For 10 films with (001) faces we calculated the band gap, electron affinity and ionisation energy with PBEsol in SIESTA 5.4.2. The values are set out in the following table. Before these calculations, all structures had been relaxed using r2SCAN.

<table>
<tr><th>crystal</th><th>crystal structure</th><th>film</th><th>band gap (eV)</th><th>electron affinity (eV)</th><th>ionisation energy (eV)</th></tr>
<tr><td>Sr2PdO3(001)</td><td>Immm</td><td>12.7 Å</td><td>0.2</td><td>2.24</td><td>2.45</td></tr>
<tr><td>Sc2AlN3(001)</td><td>I4/mmm</td><td>6.5 Å</td><td>0.6</td><td>2.15</td><td>2.80</td></tr>
<tr><td>NaSb(001)</td><td>P2_1/c</td><td>11.0 Å</td><td>0.8</td><td>2.36</td><td>3.21</td></tr>
<tr><td>ZnSb(001)</td><td>Pbca</td><td>4.0 Å</td><td>1.1</td><td>3.29</td><td>4.38</td></tr>
<tr><td>Cu2S(001)</td><td>P4_32_12</td><td>10.4 Å</td><td>1.1</td><td>3.50</td><td>4.65</td></tr>
<tr><td>LuVO4(001)</td><td>I4_1/a</td><td>11.0 Å</td><td>2.5</td><td>4.72</td><td>7.24</td></tr>
<tr><td>TaInO4(001)</td><td>P2/c</td><td>5.2 Å</td><td>2.6</td><td>4.13</td><td>6.76</td></tr>
<tr><td>Ta2O5(001)</td><td>C2/c</td><td>5.4 Å</td><td>2.7</td><td>4.58</td><td>7.27</td></tr>
<tr><td>MgH2(001)</td><td>rutile</td><td>18.0 Å</td><td>3.2</td><td>1.98</td><td>5.20</td></tr>
<tr><td>Y2HfO5(001)</td><td>Cmcm</td><td>10.8 Å</td><td>3.5</td><td>0.88</td><td>4.37</td></tr>
</table>

For band gap, the extremes are Y2HfO5(001) at 3.5 eV and Sr2PdO3(001) at 0.2 eV, the former being the largest and the latter the smallest in the table. On the whole, crystals with a higher ionisation energy also have a larger band gap. This does not hold for every pair. LuVO4(001) has the higher ionisation energy (7.24 eV against 4.37 eV for Y2HfO5(001)), yet its band gap is smaller: 2.5 eV against 3.5 eV. A similar ionisation energy does not guarantee a similar band gap. ZnSb(001) (4.38 eV) and Y2HfO5(001) (4.37 eV) have band gaps of 1.1 eV and 3.5 eV respectively.